### Density of states near the Fermi level and formation energy across crystals that contain copper

Each row holds one of 9 crystals that contain copper, with its density of states near the Fermi level and formation energy as calculated by PBEsol in Quantum ESPRESSO.

\begin{tabular}{lrrr}
\hline
crystal & structure & DOS within 0.2 eV of the Fermi level (states/eV per atom) & formation energy (eV/atom) \\
\hline
AlCuO2 & R3m & 0.4 & -1.665 \\
Sr2Cu3O5 & Immm & 0.4 & -1.515 \\
Al5CoCuPt2Ir & Pm & 0.3 & -0.719 \\
GaCuS2 & P3m1 & 0.1 & -0.521 \\
CdCuSe2 & R3m & 0.6 & -0.259 \\
Cu3Se2 & P-42\_1m & 0.8 & -0.128 \\
CuSn4 & Ccce & 0.4 & -0.025 \\
CuAgO4 & Amm2 & 0.7 & 0.137 \\
CuRu & Cmmm & 1.3 & 0.422 \\
\hline
\end{tabular}

The formation energy ranges from -1.665 eV/atom for AlCuO2 to 0.422 eV/atom for CuRu. The data show a tendency for the density of states near the Fermi level to follow the formation energy, so crystals with a higher formation energy mostly show a higher density of states near the Fermi level. GaCuS2 breaks the pattern relative to AlCuO2. Its formation energy is higher (-0.521 eV/atom against -1.665 eV/atom), while its density of states near the Fermi level is lower (0.1 states/eV per atom against 0.4 states/eV per atom). The formation energy of CuSn4 (-0.025 eV/atom) is higher than that of CdCuSe2 (-0.259 eV/atom), and still the density of states near the Fermi level of CuSn4, 0.4 states/eV per atom, is lower than the 0.6 states/eV per atom of CdCuSe2. This pair also runs against the tendency. For the 3 crystals that contain oxygen, the formation energy averages -1.014 eV/atom, compared with -0.205 eV/atom for the rest.